Density and volume per atom in crystals of four elements

For 12 crystals of four elements, the density and volume per atom given below were obtained from PBE calculations performed in GPAW 26.7.0. The column for mean atomic mass is derived from the formula and does not depend on the calculations.

| crystal | density (g/cm³) | mean atomic mass (u) | volume per atom (Å³) |
|---|---|---|---|
| GeSnPb6C4 (C2) | 8.52 | 124 | 24.078 |
| LiMg2In2Ir3 (P-4m2) | 10.96 | 108 | 16.320 |
| HfAl2CdO6 (P-3m1) | 6.33 | 44 | 11.568 |
| Al6Co3AgRu2 (P-3m1) | 6.83 | 54 | 13.142 |
| K2WBr5Cl (I4mm) | 4.04 | 77 | 31.803 |
| Ca2SnPbO6 (Pmm2) | 5.33 | 50 | 15.628 |
| AlAgPt2Mo12 (P2/m) | 11.09 | 105 | 15.682 |
| V2CoRuSi2 (Pmn2_1) | 6.77 | 53 | 13.008 |
| ZrHfSi2O8 (Cmmm) | 5.97 | 38 | 10.516 |
| ZnCdSeO (I2_12_12_1) | 5.81 | 68 | 19.480 |
| K4BeAsP (R3m) | 1.91 | 39 | 33.693 |
| HgPb2Te2Se (I4mm) | 8.21 | 158 | 31.996 |

In most cases, the density is higher where the mean atomic mass is higher. K2WBr5Cl and HfAl2CdO6 run counter to this trend. The mean atomic mass is 77 u for K2WBr5Cl and 44 u for HfAl2CdO6, whereas the density is 4.04 g/cm³ and 6.33 g/cm³, so that the density of K2WBr5Cl is lower despite its higher mean atomic mass.

K2WBr5Cl has heavier atoms than HfAl2CdO6 and is nonetheless less dense. The explanation is its larger volume per atom, 31.803 Å³ against 11.568 Å³, since density is the mean atomic mass over the volume per atom. Another exception is found in HgPb2Te2Se relative to AlAgPt2Mo12: the mean atomic mass is higher for HgPb2Te2Se (158 u versus 105 u), whereas the density is lower for HgPb2Te2Se (8.21 g/cm³ versus 11.09 g/cm³). Density equals the mean atomic mass divided by the volume per atom. For HgPb2Te2Se the heavier atoms are more than offset by the larger volume per atom, 31.996 Å³ against 15.682 Å³ for AlAgPt2Mo12, so HgPb2Te2Se is the less dense of the two. The lowest density in the table is that of K4BeAsP (1.91 g/cm³), and the highest density is that of AlAgPt2Mo12 (11.09 g/cm³).